## Minimum direct gap and mean nearest-neighbour distance for a set of crystals that contain silver

For 9 crystals that contain silver, the minimum direct gap and mean nearest-neighbour distance were calculated with PBEsol. The calculations were run in VASP 6.6.1, and the results are collected in the table below. The mean atomic mass is not a calculated result. It follows directly from the chemical formula.

```json
[
  {"crystal": "YScAg2H8", "structure": "I-4", "minimum direct gap (eV)": 0.9, "mean nearest-neighbour distance (Å)": 1.885, "mean atomic mass (u)": 29.8},
  {"crystal": "InAgW2O8", "structure": "P2", "minimum direct gap (eV)": 1.3, "mean nearest-neighbour distance (Å)": 1.914, "mean atomic mass (u)": 59.9},
  {"crystal": "AgBS2", "structure": "R3m", "minimum direct gap (eV)": 0.8, "mean nearest-neighbour distance (Å)": 1.992, "mean atomic mass (u)": 45.7},
  {"crystal": "Ta4Ag2O11", "structure": "R-3c", "minimum direct gap (eV)": 2.3, "mean nearest-neighbour distance (Å)": 2.049, "mean atomic mass (u)": 65.6},
  {"crystal": "Na3AgO3", "structure": "P4_2/mnm", "minimum direct gap (eV)": 1.5, "mean nearest-neighbour distance (Å)": 2.108, "mean atomic mass (u)": 32.1},
  {"crystal": "Ag2HgSiTe3O", "structure": "Cm", "minimum direct gap (eV)": 0.4, "mean nearest-neighbour distance (Å)": 2.284, "mean atomic mass (u)": 105.4},
  {"crystal": "InAgPBr", "structure": "I2_12_12_1", "minimum direct gap (eV)": 0.5, "mean nearest-neighbour distance (Å)": 2.512, "mean atomic mass (u)": 83.4},
  {"crystal": "Cs2AlAgCl6", "structure": "Fm-3m", "minimum direct gap (eV)": 2.1, "mean nearest-neighbour distance (Å)": 2.626, "mean atomic mass (u)": 61.3},
  {"crystal": "AgBiSe2", "structure": "P3m1", "minimum direct gap (eV)": 1.0, "mean nearest-neighbour distance (Å)": 2.648, "mean atomic mass (u)": 118.7}
]
```

The mean nearest-neighbour distance ranges from 1.885 Å for YScAg2H8 to 2.648 Å for AgBiSe2. In general, the mean nearest-neighbour distance rises with the mean atomic mass, though not in every case. The tendency does not hold for InAgW2O8 and Na3AgO3. Of the two, InAgW2O8 has the higher mean atomic mass, at 59.9 u compared with 32.1 u. Its mean nearest-neighbour distance, however, is smaller: 1.914 Å compared with 2.108 Å.

Such calculations do not establish that the crystals can be made. Some of them have been described only on paper.